Table of density, volume per atom and density of states near the Fermi level for crystals that contain germanium

The density, volume per atom and density of states near the Fermi level in this table come from TPSS calculations in VASP and cover 12 crystals that contain germanium. The mean atomic mass column comes from the chemical formula alone.

\begin{tabular}{lrrrr}
\hline
crystal & density (g/cm³) & volume per atom (Å³) & DOS within 0.2 eV of the Fermi level (states/eV per atom) & mean atomic mass (u) \\
\hline
Si4GeSn3 (P2) & 4.33 & 26.0 & 0.03 & 68 \\
GeSn (wurtzite) & 5.56 & 28.6 & 0.04 & 96 \\
SiGe3Sn2 (P3m1) & 4.96 & 27.0 & 0.06 & 81 \\
Si4GeSn2C (Cm) & 4.26 & 21.2 & 0.12 & 54 \\
PtIrGe2 (Pmc2\_1) & 13.79 & 16.0 & 0.16 & 133 \\
Si3GeSnC3 (P3m1) & 4.56 & 14.2 & 0.17 & 39 \\
GePb (zinc blende) & 7.02 & 33.1 & 0.18 & 140 \\
NiPd5Ge3 (Amm2) & 10.31 & 14.5 & 0.24 & 90 \\
CaRu2Ge2 (I4/mmm) & 7.08 & 18.2 & 0.47 & 77 \\
Ru2SiGe3 (P3m1) & 7.40 & 16.8 & 0.52 & 75 \\
VWGe2 (Pmm2) & 10.60 & 14.9 & 0.74 & 95 \\
BaPtGe (P-6m2) & 8.46 & 26.5 & 0.86 & 135 \\
\hline
\end{tabular}

On the whole, density rises with density of states near the Fermi level in this table, with some exceptions. One case against the trend: for CaRu2Ge2 the density of states near the Fermi level is 0.47 states/eV per atom and the density is 7.08 g/cm³, for PtIrGe2 the density of states near the Fermi level is 0.16 states/eV per atom and the density is 13.79 g/cm³. The higher density of states near the Fermi level here comes with the lower density. A further case is Si4GeSn2C compared with GeSn. Its density of states near the Fermi level is higher (0.12 states/eV per atom versus 0.04 states/eV per atom), and still the density comes out lower for Si4GeSn2C, at 4.26 g/cm³ against 5.56 g/cm³ for GeSn. Mean density of states near the Fermi level: 0.08 states/eV per atom for the 5 crystals that contain tin, 0.45 states/eV per atom for all others.